The table lists the band gaps of 9 crystals of space group Cmm2, calculated with rev-vdW-DF2 in Quantum ESPRESSO. The mean atomic mass in the table is not a result of the calculations. It follows directly from the chemical formula.

```
crystal  mean atomic mass (u)  band gap (eV)
B7SbN8                   19.3            0.0
W2S3O3                   64.0            0.0
Zn3CdO4                  46.6            0.0
CdPb5S6                 111.7            0.2
Mg5CdS6                  35.5            0.3
B2PN                     16.7            0.6
Ga7InN8                  44.7            0.9
ScB7N8                   14.5            1.7
AlBN2                    16.5            2.4
```

On the whole, the mean atomic mass and the band gap move in opposite directions, with a higher mean atomic mass mostly matching a smaller band gap. The tendency does not hold for CdPb5S6 and B7SbN8. Although CdPb5S6 has a higher mean atomic mass, 111.7 u compared with 19.3 u, its band gap of 0.2 eV is larger than the 0.0 eV of B7SbN8.